The table lists degree of spin polarisation near the Fermi level, net spin moment per atom, density and volume per atom for 7 crystals of space group Fmm2, all calculated with PBE in Quantum ESPRESSO.

| crystal | degree of spin polarisation (%) | net moment per atom (μB) | density (g/cm³) | volume per atom (Å³) |
|---|---|---|---|---|
| MnFe4Co2 | 4 | 2.0 | 8.3 | 11.4 |
| CoNi3B2 | 16 | 0.2 | 8.1 | 8.7 |
| Fe3CoB2 | 24 | 1.1 | 7.7 | 8.9 |
| FeNi3B2 | 31 | 0.4 | 7.9 | 8.9 |
| CoPd3B2 | 33 | 0.2 | 9.8 | 11.2 |
| FePt3B2 | 44 | 0.4 | 15.5 | 11.8 |
| Mn3CoB2 | 50 | 0.5 | 7.7 | 8.8 |

Where the density was higher, the volume per atom was mostly larger too. CoNi3B2 and Fe3CoB2 did not fit the tendency. CoNi3B2 had the higher density, 8.1 g/cm³ against 7.7 g/cm³, and still the smaller volume per atom, 8.7 Å³ against 8.9 Å³. Density is the mean atomic mass divided by the volume per atom. With the mass in u and the volume in Å³, the quotient times 1.6605 gives g/cm³.